# Computed minimum direct gap, mean nearest-neighbour distance, effective electron mass and effective hole mass, crystals that contain cadmium

Calculated minimum direct gap, mean nearest-neighbour distance, effective electron mass and effective hole mass for 9 crystals that contain cadmium are tabulated here. Method: r2SCAN, program: VASP 6.6.1.

| crystal | structure | minimum direct gap (eV) | mean nearest-neighbour distance (Å) | electron mass (mₑ) | hole mass (mₑ) |
|---|---|---|---|---|---|
| Cd3HgTe4 | R3m | 0.5 | 2.84 | 0.048 | 0.13 |
| Cd3HgSe2S2 | Pmm2 | 0.7 | 2.59 | 0.083 | 0.24 |
| Cd4TeSeS2 | Cm | 0.9 | 2.60 | 0.118 | 0.32 |
| CdPbTeSe | P3m1 | 1.4 | 2.82 | 0.368 | 0.45 |
| BeCd2SeS2 | P3m1 | 1.4 | 2.35 | 0.178 | 0.39 |
| MgCd2Te3 | I-4m2 | 1.7 | 2.82 | 0.132 | 0.29 |
| ZnCd3S4 | Pm | 1.7 | 2.44 | 0.165 | 0.46 |
| Cd4CF4 | I4/mmm | 2.1 | 2.28 | 0.234 | 1.75 |
| Mg3Cd2Se2S3 | R3m | 2.4 | 2.49 | 0.215 | 0.61 |

The effective hole mass tends to fall as the mean nearest-neighbour distance rises, with some exceptions. CdPbTeSe and Cd3HgSe2S2 run against this: CdPbTeSe has the larger mean nearest-neighbour distance (2.82 Å against 2.59 Å), yet its effective hole mass is larger, 0.45 mₑ against 0.24 mₑ. The mean nearest-neighbour distance spans 2.28 Å (Cd4CF4) to 2.84 Å (Cd3HgTe4).